For 6 sheets that contain indium, ionisation energy and band gap were calculated with PBE+D3, using VASP. The results are tabulated below. These calculations start from structures relaxed with PBE+D3(BJ).

| crystal | form | ionisation energy (eV) | band gap (eV) |
|---|---|---|---|
| LiInI2Br2 | 2 layers | 6.653 | 1.567 |
| GaInSeS | single layer | 5.831 | 1.362 |
| InTe | parallel, Te over Te | 5.184 | 1.256 |
| In3Se2S | 2 layers | 5.745 | 1.171 |
| InSe | parallel, Se over In | 5.638 | 1.078 |
| InCuP2Se6 | single layer | 5.002 | 0.618 |

The largest band gap in the table belongs to LiInI2Br2 (1.567 eV), the smallest to InCuP2Se6 (0.618 eV). Crystals with a higher ionisation energy mostly have a larger band gap as well. Compare In3Se2S and InTe: ionisation energy is 5.745 eV and 5.184 eV, band gap is 1.171 eV and 1.256 eV. So In3Se2S has the higher ionisation energy but the smaller band gap.